The table below lists the mean nearest-neighbour distance, maximum zone-centre phonon frequency without LO shift and minimum optical phonon frequency of 12 crystals that contain boron, as calculated with PET-OMat-S in UPET 0.3.1.

<table>
<tr><th>crystal</th><th>mean nearest-neighbour distance (Å)</th><th>max. phonon at Γ, no LO shift (cm⁻¹)</th><th>min. optical phonon at Γ (cm⁻¹)</th></tr>
<tr><td>FeCoPd2B2 (Fmm2)</td><td>2.2456</td><td>440.4</td><td>-191</td></tr>
<tr><td>BSbP2 (P-4m2)</td><td>2.2022</td><td>713.6</td><td>27</td></tr>
<tr><td>ScCo3B2 (P6/mmm)</td><td>2.1759</td><td>669.6</td><td>154</td></tr>
<tr><td>AlGa2B2P5 (R3m)</td><td>2.1457</td><td>749.3</td><td>63</td></tr>
<tr><td>MnCoB (Pnma)</td><td>2.1175</td><td>587.8</td><td>182</td></tr>
<tr><td>NaAgB2C2 (P-3m1)</td><td>1.9781</td><td>1015.3</td><td>-66</td></tr>
<tr><td>CoCuBC (Amm2)</td><td>1.8461</td><td>987.1</td><td>164</td></tr>
<tr><td>B4As2PN (P-42m)</td><td>1.8382</td><td>832.2</td><td>204</td></tr>
<tr><td>Al4B4P3N5 (Pm)</td><td>1.7790</td><td>1012.4</td><td>89</td></tr>
<tr><td>Y2GaBN4 (Cm)</td><td>1.7536</td><td>1630.7</td><td>55</td></tr>
<tr><td>BaMoB2O6 (R-3)</td><td>1.5912</td><td>1166.4</td><td>91</td></tr>
<tr><td>InB2PN2 (Cm)</td><td>1.5768</td><td>1442.2</td><td>-53</td></tr>
</table>

The smallest mean nearest-neighbour distance was calculated for InB2PN2, 1.5768 Å, whereas FeCoPd2B2 reaches the largest mean nearest-neighbour distance in the set, 2.2456 Å. When the crystals are compared in pairs, the one with the higher maximum zone-centre phonon frequency without LO shift usually has the smaller mean nearest-neighbour distance. Compare BSbP2 and MnCoB: the maximum zone-centre phonon frequency without LO shift is higher for BSbP2 (713.6 cm⁻¹ against 587.8 cm⁻¹), whereas the mean nearest-neighbour distance of BSbP2 is larger (2.2022 Å against 2.1175 Å). This does not follow the tendency. Similarly, the results for NaAgB2C2 and B4As2PN do not fit the tendency. With 1015.3 cm⁻¹ and 832.2 cm⁻¹, respectively, the maximum zone-centre phonon frequency without LO shift is higher for NaAgB2C2, but the mean nearest-neighbour distance of NaAgB2C2, 1.9781 Å, is larger than that of B4As2PN, 1.8382 Å. Negative frequencies in the table below stand for imaginary phonon modes. A structure with such modes is not stable in the form in which it was computed. No statement on the synthesis of these crystals is implied by the calculations, and a number of them are hypothetical.